Below are the ionisation energy, electron affinity, minimum direct gap and surface energy of 21 films that contain oxygen. All values come from r2SCAN calculations run in VASP.

```
crystal	crystal structure	film	ionisation energy (eV)	electron affinity (eV)	minimum direct gap (eV)	surface energy (J/m²)
Ba2Sr2P2O(100)	I4/mmm	9.6 Å	2.263	1.33	0.937	0.70
Y2HfO5(001)	Cmcm	5.4 Å	4.155	1.14	3.263	1.51
La3LuO6(010)	Cm	3.8 Å	4.334	1.12	3.358	0.92
ScTaO4(001)	P2_1	15.4 Å	4.615	0.95	3.686	1.94
KLaTiO4(100)	P4/nmm	7.6 Å	4.768	1.36	3.444	0.91
Na2Be2O3(001)	P2_1/c	4.9 Å	4.941	1.36	3.677	0.90
ZnO(110)	rock salt	9.1 Å	5.277	4.83	0.456	1.75
Ta2O5(010)	Pmmn	13.0 Å	5.860	4.42	2.492	0.80
NaNO2(110)	Imm2	12.1 Å	6.013	3.20	2.858	0.17
TiZnO3(0001)	R-3	4.6 Å	6.181	2.89	3.633	0.78
PbHBrO(100)	Pnma	7.3 Å	6.764	3.43	3.599	0.36
TiO2(001)	Pbcn	4.9 Å	7.262	4.44	2.827	1.16
TaRhO4(110)	I4_1md	4.7 Å	7.500	6.24	1.468	1.35
CaWO4(101)	I4_1/a	4.7 Å	7.574	2.13	5.485	0.59
CdHClO(11-20)	P6_3mc	5.5 Å	7.601	4.14	3.466	0.51
ZrHfO4(100)	Cmmm	6.8 Å	7.698	3.12	4.574	0.96
HfO2(100)	Pca2_1	5.2 Å	7.720	3.12	4.603	1.47
KTcO4(001)	I4_1/a	9.4 Å	7.944	4.15	3.798	0.20
NaReO4(001)	I4_1/a	11.5 Å	8.406	4.59	3.816	0.24
GeO2(100)	rutile	6.6 Å	8.889	5.87	3.084	1.22
WO3(100)	P4/ncc	10.5 Å	8.977	7.14	1.836	0.98
```

Among these crystals, ScTaO4(001) has the highest surface energy (1.94 J/m²) and NaNO2(110) the lowest (0.17 J/m²). As far as this table goes, knowing the minimum direct gap says little about the surface energy.

With almost equal minimum direct gaps, 3.686 eV for ScTaO4(001) and 3.677 eV for Na2Be2O3(001), the two still differ in surface energy: 1.94 J/m² against 0.90 J/m². Averaged over the 3 crystals that contain sodium, the surface energy is 0.44 J/m², compared with 1.01 J/m² for all others.